Density of states near the Fermi level, degree of spin polarisation near the Fermi level and net spin moment per atom computed for crystals that contain copper

We calculated the density of states near the Fermi level, degree of spin polarisation near the Fermi level and net spin moment per atom of 9 crystals that contain copper with PBE, using VASP. The results are listed below. These calculations start from structures relaxed with PBEsol.

| crystal | structure | DOS within 0.2 eV of the Fermi level (states/eV per atom) | degree of spin polarisation (%) | net moment per atom (μB) |
|---|---|---|---|---|
| NbVCo3Cu3 | P-4m2 | 0.990 | 38.2 | 0.202 |
| FeCuH4 | Cmmm | 0.430 | 63.3 | 0.288 |
| MnCu2SnS4 | I-42m | 0.138 | 20.1 | 0.606 |
| Co2Ni3Cu3 | P-4m2 | 1.190 | 70.4 | 0.606 |
| Co5CuSn2 | Pmm2 | 1.442 | 64.8 | 0.615 |
| CoCuPd | P-3m1 | 0.934 | 62.5 | 0.624 |
| FeCuBr4 | Cmmm | 0.744 | 14.2 | 0.707 |
| CoCu | Pmm2 | 1.066 | 68.8 | 0.769 |
| Mn2FeCu4Pt | Pmm2 | 0.571 | 25.7 | 1.288 |

Crystals with a higher density of states near the Fermi level mostly have a higher degree of spin polarisation near the Fermi level as well. The tendency does not hold for NbVCo3Cu3 and FeCuH4. Although NbVCo3Cu3 has a higher density of states near the Fermi level (0.990 states/eV per atom against 0.430 states/eV per atom), its degree of spin polarisation near the Fermi level of 38.2 % is lower than the 63.3 % of FeCuH4. The density of states near the Fermi level ranges from 0.138 states/eV per atom for MnCu2SnS4 to 1.442 states/eV per atom for Co5CuSn2.